# Table of lattice parameter a, density and formation energy for crystals of space group Pm-3n

Calculated lattice parameter a, density and formation energy are given for 12 crystals of space group Pm-3n. The calculations used PBEsol and were run in the unnamed code. The column of mean atomic mass is included for reference and is determined by composition alone.

```
crystal  a (Å)  density (g/cm³)  formation energy (eV/atom)  mean atomic mass (u)
Ta3Pb    5.309           16.648                       0.237                 187.5
Ta3Sn    5.260           15.094                      -0.084                 165.4
OsMo3    4.942           13.155                       0.007                 119.5
V3Au     4.808           10.452                      -0.086                  87.4
GaMo3    4.912           10.021                      -0.197                  89.4
AlRu3    4.789            9.982                       0.078                  82.5
Ga3Au    5.201            9.586                      -0.032                 101.5
Nb3Sn    5.259            9.075                      -0.222                  99.4
Nb3In    5.262            8.969                      -0.012                  98.4
Nb3Co    5.018            8.874                      -0.066                  84.4
Nb3Ga    5.122            8.614                      -0.217                  87.1
V3Sb     4.871            7.892                      -0.266                  68.6
```

Ta3Pb has the largest lattice parameter a in this set (5.309 Å). The smallest value is that of AlRu3 (4.789 Å). The mean atomic mass and the lattice parameter a broadly rise together: a higher mean atomic mass usually comes with a larger lattice parameter a.

The tendency does not hold for OsMo3 compared with Nb3In. With a higher mean atomic mass (119.5 u, against 98.4 u for Nb3In), OsMo3 has a smaller lattice parameter a, 4.942 Å against 5.262 Å. A further exception is V3Au. Its mean atomic mass is higher than that of Nb3Co (87.4 u against 84.4 u), yet its lattice parameter a is smaller (4.808 Å against 5.018 Å).